**Results for films that contain aluminium: work function, density of states near the Fermi level and mean nearest-neighbour distance**

The table lists work function, density of states near the Fermi level and mean nearest-neighbour distance for 13 films that contain aluminium, calculated with PBE in Quantum ESPRESSO.

```json
[
  {"crystal": "NbAlC2(0001)", "crystal structure": "–", "film": "9 Å, Al at the surface", "work function (eV)": 4.96, "DOS within 0.2 eV of the Fermi level (states/eV per atom)": 0.3, "mean nearest-neighbour distance (Å)": 2.1259},
  {"crystal": "AlCo(10-10)", "crystal structure": "R-3m", "film": "3.9 Å", "work function (eV)": 4.27, "DOS within 0.2 eV of the Fermi level (states/eV per atom)": 1.1, "mean nearest-neighbour distance (Å)": 2.3707},
  {"crystal": "AlNi(110)", "crystal structure": "CsCl type", "film": "10.2 Å", "work function (eV)": 4.77, "DOS within 0.2 eV of the Fermi level (states/eV per atom)": 0.5, "mean nearest-neighbour distance (Å)": 2.4639},
  {"crystal": "Al2Ni3Sb2(010)", "crystal structure": "Cm", "film": "7.9 Å", "work function (eV)": 4.56, "DOS within 0.2 eV of the Fermi level (states/eV per atom)": 0.5, "mean nearest-neighbour distance (Å)": 2.4667},
  {"crystal": "Al3CuIr(11-20)", "crystal structure": "P3m1", "film": "8.4 Å", "work function (eV)": 4.64, "DOS within 0.2 eV of the Fermi level (states/eV per atom)": 0.4, "mean nearest-neighbour distance (Å)": 2.4807},
  {"crystal": "AlCu5(001)", "crystal structure": "P2/m", "film": "19.0 Å", "work function (eV)": 4.89, "DOS within 0.2 eV of the Fermi level (states/eV per atom)": 0.3, "mean nearest-neighbour distance (Å)": 2.5657},
  {"crystal": "NbAlRu2(110)", "crystal structure": "Heusler", "film": "8.7 Å", "work function (eV)": 4.48, "DOS within 0.2 eV of the Fermi level (states/eV per atom)": 0.6, "mean nearest-neighbour distance (Å)": 2.5976},
  {"crystal": "AlPd(110)", "crystal structure": "CsCl type", "film": "4.4 Å", "work function (eV)": 4.78, "DOS within 0.2 eV of the Fermi level (states/eV per atom)": 0.5, "mean nearest-neighbour distance (Å)": 2.6036},
  {"crystal": "Zr2Al3Ir3(111)", "crystal structure": "–", "film": "9 Å, Al at the surface", "work function (eV)": 3.96, "DOS within 0.2 eV of the Fermi level (states/eV per atom)": 0.5, "mean nearest-neighbour distance (Å)": 2.7165},
  {"crystal": "TiAl(110)", "crystal structure": "–", "film": "10 Å, Al at the surface", "work function (eV)": 4.04, "DOS within 0.2 eV of the Fermi level (states/eV per atom)": 0.9, "mean nearest-neighbour distance (Å)": 2.7887},
  {"crystal": "Ti2Al3(111)", "crystal structure": "–", "film": "12 Å, Ti at the surface", "work function (eV)": 4.39, "DOS within 0.2 eV of the Fermi level (states/eV per atom)": 0.8, "mean nearest-neighbour distance (Å)": 2.7898},
  {"crystal": "AlAg(111)", "crystal structure": "–", "film": "10 Å, Al at the surface", "work function (eV)": 4.23, "DOS within 0.2 eV of the Fermi level (states/eV per atom)": 0.4, "mean nearest-neighbour distance (Å)": 2.8484},
  {"crystal": "Sc2Al(11-20)", "crystal structure": "P6_3/mmc", "film": "12.2 Å", "work function (eV)": 3.74, "DOS within 0.2 eV of the Fermi level (states/eV per atom)": 1.3, "mean nearest-neighbour distance (Å)": 2.9060}
]
```

The work function of AlCo(10-10) (4.27 eV) is close to that of AlAg(111) (4.23 eV), while their densities of states near the Fermi level are 1.1 states/eV per atom and 0.4 states/eV per atom. The data show a tendency for density of states near the Fermi level to decrease as work function increases: entries with a larger work function mostly have a lower density of states near the Fermi level. Compared with Zr2Al3Ir3(111), Ti2Al3(111) has a larger work function (4.39 eV against 3.96 eV) but a higher density of states near the Fermi level (0.8 states/eV per atom against 0.5 states/eV per atom), contrary to the tendency.